The table below lists the effective electron mass and mean nearest-neighbour distance of 7 crystals of three elements, calculated with PBE in Quantum ESPRESSO.

```
crystal   structure  electron mass (mₑ)  mean nearest-neighbour distance (Å)
GaCuO2     P6_3/mmc               0.458                               1.9060
GaIn3O6          Cm               0.174                               2.0281
ZrHfO4       I4_1/a               0.866                               2.0740
TaAgN2         R-3m               0.347                               2.1080
BaPdF4       I4/mcm               1.851                               2.1251
Cd3Br4F2     I4/mmm               0.266                               2.4464
Mg2PBr          R3m               0.193                               2.5100
```

There is no evident trend linking mean nearest-neighbour distance to effective electron mass in the data below. The largest mean nearest-neighbour distance in the table belongs to Mg2PBr (2.5100 Å), the smallest to GaCuO2 (1.9060 Å).